Results: volume per atom and density of crystals that contain molybdenum

For 13 crystals that contain molybdenum, the volume per atom and density were computed with PET-MAD-S 1.6 using UPET 0.3.1, and the results are collected in the following table. The column of mean atomic mass is given for reference and follows from the formula alone.

\begin{tabular}{lrrrr}
\hline
crystal & structure & volume per atom (Å³) & mean atomic mass (u) & density (g/cm³) \\
\hline
AlW3Mo4 & P2 & 15.704 & 120.3 & 12.7 \\
AlIrMo6 & Pm-3 & 15.215 & 99.4 & 10.8 \\
AgMo & Cmmm & 16.532 & 101.9 & 10.2 \\
TaMoO4 & P2\_1/c & 11.361 & 56.8 & 8.3 \\
MoGe & P6/mmm & 17.838 & 84.3 & 7.8 \\
TaV2MoP4 & P-6m2 & 14.152 & 62.8 & 7.4 \\
BaMo3Te3 & P6\_3/m & 26.604 & 115.4 & 7.2 \\
MoP & rock salt & 15.181 & 63.5 & 6.9 \\
MgCdWMoO8 & P2 & 11.706 & 45.4 & 6.4 \\
ReMoO6 & P2\_1/m & 13.410 & 47.3 & 5.9 \\
Ba2SrTiMoO8 & R3m & 16.445 & 48.8 & 4.9 \\
NaMoO3 & cubic perovskite & 11.542 & 33.4 & 4.8 \\
Ti3MoSi2C6 & C2 & 12.137 & 30.6 & 4.2 \\
\hline
\end{tabular}

The volumes per atom range from 11.361 Å³ for TaMoO4 to 26.604 Å³ for BaMo3Te3. In general, the mean atomic mass is higher where the volume per atom is larger. A counterexample is MoGe, whose volume per atom (17.838 Å³) is larger than that of AlW3Mo4 (15.704 Å³) but whose mean atomic mass (84.3 u) is lower than the value for AlW3Mo4 (120.3 u). Ba2SrTiMoO8 and MoP likewise depart from the tendency. The volume per atom of Ba2SrTiMoO8 is larger (16.445 Å³ versus 15.181 Å³), but its mean atomic mass of 48.8 u is lower than the 63.5 u obtained for MoP. For AgMo and Ba2SrTiMoO8, the volumes per atom agree closely (16.532 Å³ and 16.445 Å³), while the mean atomic mass is 101.9 u for the first and 48.8 u for the second.